Sheets that contain tellurium: calculated band gap, ionisation energy, electron affinity and mean nearest-neighbour distance

For 9 sheets that contain tellurium I computed the band gap, ionisation energy, electron affinity and mean nearest-neighbour distance with r2SCAN+D3(BJ)-ATM. The calculations were carried out in the unnamed code, and the table summarizes the results.

```
crystal,form,band gap (eV),ionisation energy (eV),electron affinity (eV),mean nearest-neighbour distance (Å)
HfTeS,single layer,0.2,4.82,4.594,2.659
Y2Te2Se,"turned 180°, Te over Te",1.2,6.15,4.917,2.974
HfTeSe,single layer,0.2,4.97,4.720,2.742
CdMoTeO6,single layer,3.6,8.30,4.684,1.860
GeBiTe3,2 layers,1.0,5.24,4.239,2.668
ScSbTe3,3 layers,0.5,5.37,4.850,2.920
GaTeCl,3 layers,2.6,6.82,4.212,2.331
GeSbTe3,2 layers,0.7,4.89,4.201,2.655
MoTeSe,3 layers,1.1,5.05,3.911,2.590
```

At 4.917 eV, the electron affinity of Y2Te2Se is the largest in the table. The smallest electron affinity, 3.911 eV, belongs to MoTeSe. The electron affinity and the mean nearest-neighbour distance broadly go together in this table. A larger electron affinity usually comes with a larger mean nearest-neighbour distance.

The trend breaks down for CdMoTeO6 relative to GeSbTe3. Its electron affinity is larger, at 4.684 eV against 4.201 eV, but its mean nearest-neighbour distance is smaller, at 1.860 Å against 2.655 Å. With electron affinities of 4.720 eV and 4.684 eV, HfTeSe and CdMoTeO6 are almost alike in this respect. Their mean nearest-neighbour distances, however, are distinctly different: 2.742 Å and 1.860 Å.